This table gives calculated values of the energy above the bulk, minimum direct gap and electron affinity for 7 sheets that contain titanium, with every calculation done in GPAW at the r2SCAN+D3(BJ) level.

```
crystal            form  energy above the bulk (J/m²)  minimum direct gap (eV)  electron affinity (eV)
ZrHfTiS6       2 layers                         0.369                     1.38                   5.545
Hf2TiSe6       2 layers                         0.371                     0.32                   5.371
Hf4TiSe10  single layer                         0.350                     0.43                   5.333
TiSn2S6    single layer                         0.306                     1.23                   5.823
TiSn2Se6   single layer                         0.311                     0.80                   5.694
TiZnAs2S8      2 layers                         0.297                     0.61                   5.558
TiS3       single layer                         0.406                     0.54                   5.039
```

The two ends of the range of electron affinity are TiSn2S6, with the largest electron affinity of 5.823 eV, and TiS3, with the smallest electron affinity of 5.039 eV. In most cases, the crystals with a higher energy above the bulk are the ones whose electron affinity is smaller, so the two properties tend to change in opposite directions. An example that breaks the trend is ZrHfTiS6, whose energy above the bulk of 0.369 J/m² is higher than the 0.350 J/m² of Hf4TiSe10, but whose electron affinity of 5.545 eV is larger than the 5.333 eV of Hf4TiSe10.